We ran PBEsol+U calculations in SIESTA for 12 crystals that contain oxygen. The table shows the resulting volume per atom, shear modulus and band gap.

| crystal | structure | volume per atom (Å³) | shear modulus (GPa) | band gap (eV) |
|---|---|---|---|---|
| SrTiO3 | cubic perovskite | 12.10 | 117.5 | 2.23 |
| GaInCu2O4 | P-3m1 | 12.52 | 34.8 | 0.51 |
| ZrGeO4 | I-4m2 | 12.70 | 49.4 | 2.73 |
| TaSbO5 | Amm2 | 14.11 | 55.9 | 0.74 |
| Li2MoSnO6 | R-3 | 10.70 | 79.6 | 2.12 |
| SrCaTi2O6 | Fm-3m | 11.87 | 117.1 | 2.26 |
| MgO | rock salt | 9.53 | 126.7 | 4.41 |
| CaTiO3 | cubic perovskite | 11.63 | 109.5 | 2.29 |
| GaIn2Cu3O6 | P-3m1 | 12.96 | 34.3 | 0.41 |
| BaSrZrTiO6 | F-43m | 13.36 | 103.3 | 2.53 |
| ScIn2Cu3O6 | P-3m1 | 13.47 | 34.9 | 0.57 |
| NiO | R-3m | 9.08 | 116.5 | 3.09 |

- Of all crystals here, MgO has the highest shear modulus (126.7 GPa) and GaIn2Cu3O6 the lowest shear modulus (34.3 GPa).
- In most cases, the crystal with the larger band gap also has the higher shear modulus.
- Not all crystals follow this. ZrGeO4 has a larger band gap than SrTiO3, 2.73 eV against 2.23 eV. Its shear modulus, 49.4 GPa, is still lower than the 117.5 GPa of SrTiO3.